The distance to the site's neighbours and substitution energy of 14 point defects in crystals that contain tantalum are tabulated below. I obtained them from calculations with PBEsol, carried out in the unnamed plane-wave code.

| crystal | crystal structure | defect | mean distance to neighbours (Å) | substitution energy (eV) |
|---|---|---|---|---|
| TaNbO5 | P2/m | N-doped, cell of 28 atoms | 1.9838 | 4.920 |
| TaN | WC type | B-doped, cell of 36 atoms | 2.2302 | 3.183 |
| Ta2Si | I4/mcm | Cu-doped, cell of 24 atoms | 2.5881 | 1.313 |
| Ta | bcc | Cr-doped, cell of 32 atoms | 2.7476 | 0.378 |
| Zr2HfTaS8 | – | Sc-doped, sheet, cell of 24 atoms | 2.5511 | -0.390 |
| TaWSi4 | Cmmm | V-doped, cell of 36 atoms | 2.5874 | -0.047 |
| TaW2Si6 | C2/m | V-doped, cell of 45 atoms | 2.5914 | -0.007 |
| TaSeS | – | As-doped, sheet, cell of 36 atoms | 2.5811 | 1.678 |
| Ta3Au | Pm-3n | Nb-doped, cell of 32 atoms | 3.0098 | -0.104 |
| TiTaC2 | R-3m | P-doped, cell of 28 atoms | 2.3584 | 1.410 |
| GdTaO4 | C2/c | N-doped, cell of 24 atoms | 1.9287 | 5.440 |
| TiTaSi2Ge2 | C2 | Hf-doped, cell of 36 atoms | 2.9007 | -0.401 |
| TaV4Mo | F-43m | Nb-doped, cell of 24 atoms | 2.5250 | 0.701 |
| TaCo3 | Cu3Au type | Cu-doped, cell of 32 atoms | 2.5599 | 0.533 |

No crystal in the table exceeds Nb-doped Ta3Au in distance to the site's neighbours (3.0098 Å), and none falls below N-doped GdTaO4 (1.9287 Å). The data show an inverse link between distance to the site's neighbours and substitution energy, although some crystals may not follow it. An example against the trend: Cu-doped Ta2Si has a larger distance to the site's neighbours than Sc-doped Zr2HfTaS8, 2.5881 Å compared with 2.5511 Å, and still a higher substitution energy, 1.313 eV compared with -0.390 eV. The same happens with As-doped TaSeS and Nb-doped TaV4Mo. Although As-doped TaSeS has the larger distance to the site's neighbours (2.5811 Å versus 2.5250 Å), its substitution energy is higher: 1.678 eV against 0.701 eV for Nb-doped TaV4Mo. I treat the defects as neutral, with energies for exchanging atoms with the pure elements.